Calculations with CP2K 2026.2 at the PBE level furnish the density of states near the Fermi level, formation energy and volume per atom of the 9 crystals of space group C2/m collected in the following table. It should be borne in mind that such calculations say nothing about whether every one of these crystals can be synthesised. Some are purely hypothetical.

| crystal | DOS within 0.2 eV of the Fermi level (states/eV per atom) | formation energy (eV/atom) | volume per atom (Å³) |
|---|---|---|---|
| Hf2V2WMo | 1.2 | -0.131 | 17.3 |
| InCuTe2 | 0.7 | -0.133 | 25.9 |
| Hf4CdPt | 0.6 | -0.391 | 20.7 |
| InCo2CuO4 | 0.4 | -0.856 | 11.2 |
| Ti5C2N3 | 0.3 | -1.483 | 9.8 |
| Zr4HfN5 | 0.3 | -1.827 | 12.1 |
| HfTiNb2C4 | 0.3 | -0.810 | 11.4 |
| TiTa3C4 | 0.3 | -0.801 | 10.8 |
| NbVGa6 | 0.2 | -0.222 | 15.6 |

- At 25.9 Å³, the volume per atom of InCuTe2 is the largest in the table, whereas that of Ti5C2N3, at 9.8 Å³, is the smallest.
- Taken as a whole, the table shows the formation energy increasing with the volume per atom, albeit not in every case.
- The tendency does not hold for Zr4HfN5 and TiTa3C4. Although the volume per atom of Zr4HfN5 is larger (12.1 Å³ as against 10.8 Å³), its formation energy of -1.827 eV/atom is lower than the -0.801 eV/atom of TiTa3C4.
- Those crystals that contain titanium, 3 in number, average 10.7 Å³ in volume per atom, whereas the rest average 17.1 Å³.